Crystals that contain antimony: minimum direct gaps

Calculated values (GLLB-SC, GPAW) of the minimum direct gaps are tabulated for 16 crystals that contain antimony. Relaxation of the structures had been done with PBE in advance. Values of mean atomic mass follow directly from the chemical formula.

```
crystal                mean atomic mass (u)  minimum direct gap (eV)
Cs3Sb (Fm-3m)                           130                    2.694
Al3GaSb4 (P-43m)                         80                    1.013
Cs3Sb2Cl9 (P321)                         69                    3.922
BaCdSbF (P4/nmm)                         98                    0.534
Ca2SbPO6 (Fm-3m)                         33                    4.244
Ag6BiSbSe6 (R3)                         104                    1.954
Ca2Mg4Bi3Sb (Cm)                         93                    1.665
K2Sn2SbAs (P3m1)                         85                    0.743
TaFeSb (half-Heusler)                   120                    2.350
B4SbP3 (P-43m)                           32                    1.404
AlGa2SbAs2 (I-4m2)                       73                    0.515
Zr2Rh2BiSb (R3m)                        120                    1.828
Li16Sb2N8O (R-3)                         18                    4.339
NaLiNbSbS6 (R3)                          44                    1.367
TaSbO5 (I4mm)                            55                    4.029
MgSiSb2 (Pna2_1)                         74                    1.679
```

No tendency linking the mean atomic mass to the minimum direct gap can be made out from these values. Mean minimum direct gap: 4.204 eV for the 3 crystals that contain oxygen, 1.667 eV for all others. The minimum direct gap of Li16Sb2N8O, 4.339 eV, is the largest minimum direct gap in the table. At the other end stands AlGa2SbAs2 with 0.515 eV.